### Table of density of states near the Fermi level and work function for films that contain niobium

The following table summarises density of states near the Fermi level and work function for 8 films that contain niobium. The values were computed in VASP at the rev-vdW-DF2 level. Prior to these calculations, the structures had been relaxed with PBE.

```
crystal         crystal structure                    film  DOS within 0.2 eV of the Fermi level (states/eV per atom)  work function (eV)
Nb4N5(001)                   I4/m                   4.3 Å                                                       0.25                3.54
ZrTiNb2N4(010)               C2/m                   7.8 Å                                                       0.58                3.72
NbN(10-10)              NiAs type                   5.2 Å                                                       0.80                3.82
TiTaNbC3(010)                Imm2                   8.9 Å                                                       0.28                3.96
TiNbN2(11-20)               P-6m2                   8.9 Å                                                       0.67                4.17
TaNb2N3(10-10)                  –  8 Å, Ta at the surface                                                       0.48                4.22
NbC(110)              zinc blende                   3.4 Å                                                       1.06                4.50
TaNbAsP(010)                 Imm2                   5.1 Å                                                       0.98                4.67
```

The work function is largest for TaNbAsP(010), with 4.67 eV, and smallest for Nb4N5(001), with 3.54 eV. On the whole, the work function is larger where the density of states near the Fermi level is higher, although the tendency is not strict.

One departure from this is found for NbN(10-10) compared with TaNb2N3(10-10). The density of states near the Fermi level is higher for NbN(10-10) (0.80 states/eV per atom against 0.48 states/eV per atom), but the work function is smaller (3.82 eV against 4.22 eV). A further exception is found for ZrTiNb2N4(010) and TiTaNbC3(010): ZrTiNb2N4(010) has the higher density of states near the Fermi level (0.58 states/eV per atom against 0.28 states/eV per atom), yet its work function is smaller (3.72 eV against 3.96 eV). If the table is divided, the 5 crystals that contain nitrogen give a mean work function of 3.89 eV, and the others give 4.38 eV.